The table below lists the band gap and ionisation energy of 10 sheets that contain magnesium. All values were calculated with LDA in VASP.

```
crystal	band gap (eV)	ionisation energy (eV)
MgCl2	6.046	8.3
MgBr2	4.802	7.4
MgAl2H8	4.447	7.8
Mg4IBr7	4.298	7.0
Mg4I3Br5	3.812	6.5
Mg4I5Br3	3.577	6.5
MgI2	3.506	6.5
MgPb2O3	2.653	4.9
MgGe2O3	2.482	4.9
Y2MgH8	2.417	6.8
```

In most cases, a higher ionisation energy goes together with a larger band gap. The trend does not hold for Y2MgH8 and Mg4I3Br5. Although Y2MgH8 has the higher ionisation energy of the two (6.8 eV against 6.5 eV), its band gap is smaller than that of Mg4I3Br5 (2.417 eV against 3.812 eV).